**Films that contain selenium: band gap and ionisation energy**

For 6 films that contain selenium, band gap and ionisation energy were calculated with LDA using SIESTA. The results are tabulated below. All structures had been relaxed with HSE06 before these calculations.

| crystal | crystal structure | film | band gap (eV) | ionisation energy (eV) |
|---|---|---|---|---|
| CdSn4Se5(100) | I4/m | 9.3 Å | 0.5 | 4.6 |
| SnPb4TeSe4(010) | R3m | 4.3 Å | 1.3 | 4.8 |
| ZnInAsSe(11-20) | R3m | 8.3 Å | 1.3 | 5.4 |
| Zn2Cd2SeS3(11-20) | R3m | 10.0 Å | 1.8 | 5.9 |
| MgSnPbSe3(11-20) | P3m1 | 4.1 Å | 1.8 | 5.1 |
| Mg2CdSe3(010) | Cc | 6.3 Å | 2.2 | 6.1 |

The band gap ranges from 0.5 eV for CdSn4Se5(100) to 2.2 eV for Mg2CdSe3(010). Where the band gap is larger, the ionisation energy is mostly higher as well.

One exception is MgSnPbSe3(11-20) compared with ZnInAsSe(11-20): its band gap is larger (1.8 eV against 1.3 eV), but its ionisation energy is lower (5.1 eV against 5.4 eV). Separating the 3 crystals that contain tin gives a mean band gap of 1.2 eV for them and 1.8 eV for the rest.